Calculated density of states near the Fermi level, density and volume per atom of crystals of two elements

The following table contains calculated values of the density of states near the Fermi level, density and volume per atom for 15 crystals of two elements. The calculations were performed in the unnamed plane-wave code with LDA. It should be kept in mind that the mean atomic mass follows from the composition and was not calculated.

```
crystal	structure	DOS within 0.2 eV of the Fermi level (states/eV per atom)	density (g/cm³)	volume per atom (Å³)	mean atomic mass (u)
TiNi5	F-43m	1.04	8.6	10.951	56.9
BaGe	NiAs type	0.97	5.2	33.839	105.0
TaC	P-62m	0.62	13.7	11.673	96.5
VSi2	P6_422	0.57	4.9	12.182	35.7
WN	NiAs type	0.38	16.8	9.759	98.9
Ta2N	P-31m	0.35	16.2	12.847	125.3
MoC	P6_3/mmc	0.33	7.7	11.570	54.0
Cd2Au	I4/mcm	0.33	12.0	19.530	140.6
TaC	rock salt	0.31	14.9	10.751	96.5
Li2Au	I4/mcm	0.30	7.0	16.694	70.3
WB	I4_1/amd	0.30	16.0	10.082	97.3
MgZn	WC type	0.30	4.4	17.008	44.8
LiAg2	P2/m	0.25	8.2	15.004	74.2
Sn2Te	Cmcm	0.15	5.9	34.184	121.7
NbN	P-62m	0.14	8.0	11.059	53.5
```

Within this set of crystals, the volume per atom shows no evident dependence on the density of states near the Fermi level.

The densities here are likely slightly too high, since LDA usually gives volumes slightly smaller than measured.